Point defects in crystals that contain tantalum: density of states near the Fermi level, outward shift of the neighbours and maximum shift of a host atom

For 13 point defects in crystals that contain tantalum, the table gives density of states near the Fermi level, outward shift of the neighbours and maximum shift of a host atom as calculated with rev-vdW-DF2 in VASP.

```
crystal     crystal structure                                              defect  DOS within 0.4 eV of the Fermi level (states/eV per atom)  mean outward shift of neighbours (Å)  max. shift of a host atom (Å)
TaW2MoSe8                Pmm2          Se vacancy (site 3 of 4), cell of 23 atoms                                                       0.19                                 -0.13                            0.2
TaMoSe4                 P-6m2  Mo-on-Se antisite (next to 3 Ta), cell of 24 atoms                                                       0.23                                 -0.09                            0.3
TaNbW2Se8                Pmm2          Se vacancy (site 1 of 4), cell of 23 atoms                                                       0.24                                  0.18                            0.4
Ta2PdS6                  C2/m           S vacancy (site 1 of 3), cell of 26 atoms                                                       0.25                                  0.14                            0.3
Ta2PdSe6                 C2/m          Se vacancy (site 3 of 3), cell of 26 atoms                                                       0.33                                  0.05                            0.1
TaMoTe2Se2              P-6m2                 Mo-on-Te antisite, cell of 24 atoms                                                       0.34                                 -0.19                            0.2
TaMoTe2S2               P-6m2                        Te vacancy, cell of 23 atoms                                                       0.37                                 -0.20                            0.3
TaWTeS3                  P3m1     W-on-S antisite (site 2 of 3), cell of 24 atoms                                                       0.41                                 -0.25                            0.3
TaMoSe2S2               P-6m2                        Se vacancy, cell of 23 atoms                                                       0.47                                 -0.05                            0.0
TaWSe3S                  P3m1    W-on-Se antisite (site 1 of 3), cell of 24 atoms                                                       0.50                                 -0.17                            0.2
Zr2HfTaSe8               P2/m          Zr vacancy (site 1 of 2), cell of 23 atoms                                                       0.56                                 -0.03                            0.1
TiTa2MoS8                Pmm2          Ta vacancy (site 2 of 2), cell of 23 atoms                                                       0.58                                  0.05                            0.1
TaMoTe4                 P-6m2  Mo-on-Te antisite (next to 3 Mo), cell of 24 atoms                                                       0.63                                 -0.17                            0.2
```

Sorting by density of states near the Fermi level leaves the outward shift of the neighbours without any clear pattern. The outward shift of the neighbours ranges from -0.25 Å for the W-on-S antisite in TaWTeS3 to 0.18 Å for the Se vacancy in TaNbW2Se8. Averaged over the 4 crystals that contain tellurium, the outward shift of the neighbours is -0.20 Å, against -0.01 Å for the others.